Comparison of maximum gap near the Fermi level and defect formation energy across point defects in crystals that contain phosphorus

Calculations with r2SCAN+D3(BJ) in the unnamed code were carried out for 6 point defects in crystals that contain phosphorus, and the resulting maximum gap near the Fermi level and defect formation energy are tabulated below.

```
crystal    crystal structure                                            defect  max. gap near the Fermi level (eV)  defect formation energy (eV)
GaP              zinc blende                  P interstitial, cell of 33 atoms                               1.051                         5.506
In4AsP3                 P3m1        In vacancy (site 4 of 4), cell of 31 atoms                               0.814                         4.529
AlB2PN2                   Cm                       P vacancy, cell of 35 atoms                               0.868                         3.321
Al3B2AsP4                R3m  B-on-Al antisite (site 3 of 3), cell of 40 atoms                               0.479                         0.804
Ge3As2P                 C2/m                 Li interstitial, cell of 37 atoms                               0.657                        -0.417
Ga4PN3                 P-43m                 N-on-P antisite, cell of 64 atoms                               0.318                        -1.696
```

As a rule, though not without exceptions, the defect formation energy is higher for those crystals whose maximum gap near the Fermi level is larger. If the P vacancy in AlB2PN2 is compared with the In vacancy in In4AsP3, the tendency is seen to be reversed. The maximum gap near the Fermi level of the P vacancy in AlB2PN2 (0.868 eV) is larger than that of the In vacancy in In4AsP3 (0.814 eV), whereas its defect formation energy (3.321 eV) is lower than that of the In vacancy in In4AsP3 (4.529 eV). The maximum gap near the Fermi level ranges from 0.318 eV for the N-on-P antisite in Ga4PN3 to 1.051 eV for the P interstitial in GaP.

The defect energies are for neutral defects, with atoms exchanged with the pure elements.